This section records the work function and density of states near the Fermi level calculated for 7 films that contain magnesium. All values came from PBE+D3(BJ) calculations carried out in GPAW. These calculations were based on structures that had earlier been relaxed with PBE.

<table>
<tr><th>crystal</th><th>crystal structure</th><th>film</th><th>work function (eV)</th><th>DOS within 0.2 eV of the Fermi level (states/eV per atom)</th></tr>
<tr><td>MgCu2SnSe4(100)</td><td>C2/m</td><td>19.0 Å</td><td>5.3</td><td>0.321</td></tr>
<tr><td>Mg2Sb3(11-20)</td><td>P-3m1</td><td>7.2 Å</td><td>4.4</td><td>0.442</td></tr>
<tr><td>MgAlAg2(110)</td><td>Heusler</td><td>9.2 Å</td><td>4.3</td><td>0.348</td></tr>
<tr><td>MgIn3(100)</td><td>I4/mmm</td><td>4.6 Å</td><td>3.9</td><td>0.625</td></tr>
<tr><td>MgCd3(111)</td><td>Cu3Au type</td><td>10.3 Å</td><td>3.9</td><td>0.445</td></tr>
<tr><td>MgIn(101)</td><td>P4/mmm</td><td>13.1 Å</td><td>3.8</td><td>0.456</td></tr>
<tr><td>Li3Mg2(100)</td><td>C2/m</td><td>7.2 Å</td><td>3.4</td><td>0.584</td></tr>
</table>

No crystal in the table exceeded MgIn3(100) in density of states near the Fermi level (0.625 states/eV per atom), and none fell below MgCu2SnSe4(100) (0.321 states/eV per atom). The work function and the density of states near the Fermi level generally moved in opposite directions: a larger work function mostly went with a lower density of states near the Fermi level. Compared with MgIn(101), MgIn3(100) had a larger work function, 3.9 eV against 3.8 eV, and yet a higher density of states near the Fermi level, 0.625 states/eV per atom against 0.456 states/eV per atom, contrary to the tendency.